## Crystals of space group P6_3/mmc and their electron mean free path at 300 K and volume per atom

For 17 crystals of space group P6_3/mmc, the table gives the electron mean free path at 300 K and volume per atom. These values come from calculations with PBEsol, carried out in the unnamed plane-wave code.

<table>
<tr><th>crystal</th><th>electron mean free path at 300 K (nm)</th><th>volume per atom (Å³)</th></tr>
<tr><td>ScP</td><td>21.67</td><td>18.439</td></tr>
<tr><td>Ti2InB</td><td>5.90</td><td>15.799</td></tr>
<tr><td>ZrNi2Sb</td><td>4.12</td><td>15.499</td></tr>
<tr><td>NbPt3</td><td>6.68</td><td>15.391</td></tr>
<tr><td>TiP</td><td>10.37</td><td>14.993</td></tr>
<tr><td>ZrAlNi2</td><td>5.02</td><td>14.250</td></tr>
<tr><td>Ta2GaC</td><td>7.81</td><td>13.979</td></tr>
<tr><td>Ru3W</td><td>3.78</td><td>13.874</td></tr>
<tr><td>Ti2AlC</td><td>15.83</td><td>13.616</td></tr>
<tr><td>VIr3</td><td>13.17</td><td>13.614</td></tr>
<tr><td>Nb2PC</td><td>8.54</td><td>13.328</td></tr>
<tr><td>V2InN</td><td>3.41</td><td>12.785</td></tr>
<tr><td>TiTa2AlC2</td><td>10.58</td><td>12.730</td></tr>
<tr><td>Ni3Sn</td><td>13.03</td><td>12.420</td></tr>
<tr><td>Cu3Ge</td><td>13.08</td><td>12.223</td></tr>
<tr><td>Cu3Ir</td><td>5.88</td><td>12.108</td></tr>
<tr><td>TiMoN2</td><td>1.88</td><td>9.619</td></tr>
</table>

The longest electron mean free path at 300 K in the table belongs to ScP, at 21.67 nm, and the shortest to TiMoN2, at 1.88 nm. Knowing the volume per atom of a crystal in this table tells us little about its electron mean free path at 300 K. A close match in volume per atom does not guarantee one in electron mean free path at 300 K. Ru3W and Ti2AlC, at 13.874 Å³ and 13.616 Å³, have electron mean free paths at 300 K of 3.78 nm and 15.83 nm.